This entry recorded the minimum direct gap, lattice parameter a and formation energy of 6 crystals of space group R-3m that contain iodine. All values were calculated at the LDA level with CP2K.

```
crystal  minimum direct gap (eV)  a (Å)  formation energy (eV/atom)
Ca2SbI                      1.43  4.504                       −1.49
HgPbI4                      1.59  4.324                       −0.80
Ca2AsI                      1.70  4.288                       −1.65
Ca2PI                       1.72  4.212                       −1.64
ZnPbI4                      1.94  4.157                       −0.88
CdPbI4                      2.05  4.297                       −0.95
```

Crystals with a larger lattice parameter a tended to have a smaller minimum direct gap. Compared with Ca2PI, CdPbI4 had a larger lattice parameter a, 4.297 Å against 4.212 Å, but a larger minimum direct gap, 2.05 eV against 1.72 eV, contrary to the tendency. Of the crystals listed, CdPbI4 had the largest minimum direct gap, 2.05 eV, and Ca2SbI had the smallest minimum direct gap, 1.43 eV.